# Table of minimum optical phonon frequency, maximum zone-centre phonon frequency without LO shift and volume per atom for crystals of four elements

SevenNet-0 calculations in SevenNet supply the minimum optical phonon frequency, maximum zone-centre phonon frequency without LO shift and volume per atom for the 8 crystals of four elements of this table. The mean atomic mass is not a calculated result but follows from the formula.

```
crystal            min. optical phonon at Γ (cm⁻¹)  max. phonon at Γ, no LO shift (cm⁻¹)  volume per atom (Å³)  mean atomic mass (u)
BaHfTi2O6 (R32)                             -188.3                                 636.9                12.326                  50.8
NbVIr2O8 (Pmmm)                              -67.8                                 694.5                11.264                  54.7
MgZnCo2F10 (C2)                               12.8                                 462.4                12.621                  28.4
NiPtSiGe (Pmn2_1)                             52.2                                 373.0                14.518                  88.6
LiInIr4O8 (F-43m)                             55.8                                 461.1                12.498                  72.8
La2YCu3O6 (C2/m)                              65.6                                 673.8                17.438                  54.4
AlGaInP3 (Imm2)                               75.4                                 391.0                22.514                  50.7
Si4GeSnN8 (Pm)                                86.6                                1001.1                11.888                  29.7
```

Crystals with a larger volume per atom tend to have a lower maximum zone-centre phonon frequency without LO shift, though not in every case. La2YCu3O6 runs against this: its volume per atom is larger than that of LiInIr4O8 (17.438 Å³ against 12.498 Å³), yet its maximum zone-centre phonon frequency without LO shift is higher (673.8 cm⁻¹ against 461.1 cm⁻¹).

A negative phonon frequency in this table represents an imaginary mode. The structure with such a mode is not stable in its present form. Some of these crystals exist only on paper, and calculations of this kind do not show which of them can be made.